# Formation energy, density of states near the Fermi level, degree of spin polarisation near the Fermi level and net spin moment per atom of crystals of space group Fmm2

This table gives calculated values of formation energy, density of states near the Fermi level, degree of spin polarisation near the Fermi level and net spin moment per atom for 8 crystals of space group Fmm2. The calculations were done with PBEsol in VASP 6.6.1.

```
crystal	formation energy (eV/atom)	DOS within 0.2 eV of the Fermi level (states/eV per atom)	degree of spin polarisation (%)	net moment per atom (μB)
MnFe3B2	-0.381	1.0	6.5	0.91
MnCoNi2B2	-0.322	0.8	10.4	0.40
Co7Pt	-0.022	0.8	63.5	1.46
FeCoPd2B2	-0.067	0.8	46.6	0.56
FeNi3B2	-0.310	0.8	26.0	0.30
Fe3PdB2	-0.202	0.6	19.1	1.05
Rb2OsBr3Cl3	-1.136	0.6	98.9	0.22
K2OsBr3Cl3	-1.105	0.5	97.5	0.22
```

The formation energy ranges from -1.136 eV/atom for Rb2OsBr3Cl3 up to -0.022 eV/atom for Co7Pt. There is a tendency here: the higher the formation energy, the larger the net spin moment per atom. It does not hold for every pair. Compare FeNi3B2 with MnFe3B2. Although FeNi3B2 has the higher formation energy of the two (-0.310 eV/atom and -0.381 eV/atom), its net spin moment per atom of 0.30 μB is smaller than the 0.91 μB of MnFe3B2.